Below you will find 9 crystals that contain strontium. Their density and volume per atom were calculated with PBE, and VASP was the program used. Keep in mind that the mean atomic mass needs no calculation of this kind, since the formula already fixes it.

| crystal | structure | density (g/cm³) | volume per atom (Å³) | mean atomic mass (u) |
|---|---|---|---|---|
| SrDy3Ru | P6/mmm | 5.88 | 38.2 | 135.24 |
| SrTlF3 | P-6m2 | 4.89 | 23.7 | 69.80 |
| BaSr2O2 | P-3m1 | 4.54 | 25.2 | 68.91 |
| SrGaI3 | cubic perovskite | 4.36 | 41.0 | 107.61 |
| Sr4Er | Pm-3m | 3.33 | 51.6 | 103.55 |
| SrSc3Zn | Pm-3m | 3.26 | 29.3 | 57.57 |
| SrLi2GaS4 | I-42m | 2.92 | 21.3 | 37.43 |
| SrMg6Mo | P4/mmm | 2.92 | 23.5 | 41.17 |
| K3SrAg3 | Pm-3m | 2.15 | 58.2 | 75.50 |

Next, compare volume per atom and mean atomic mass. In this table, a larger volume per atom usually goes along with a higher mean atomic mass. Looking closely, K3SrAg3 and SrDy3Ru do not fit the pattern. The volume per atom is 58.2 Å³ for K3SrAg3 and 38.2 Å³ for SrDy3Ru, while the mean atomic mass is 75.50 u for K3SrAg3 and 135.24 u for SrDy3Ru, so the mean atomic mass of K3SrAg3 is lower. A second exception appears when we compare SrSc3Zn with SrTlF3. Of the two, SrSc3Zn has the larger volume per atom (29.3 Å³ against 23.7 Å³), yet its mean atomic mass is lower than that of SrTlF3 (57.57 u against 69.80 u). Looking down the column, K3SrAg3 has the largest volume per atom in the table (58.2 Å³), while SrLi2GaS4 has the smallest (21.3 Å³).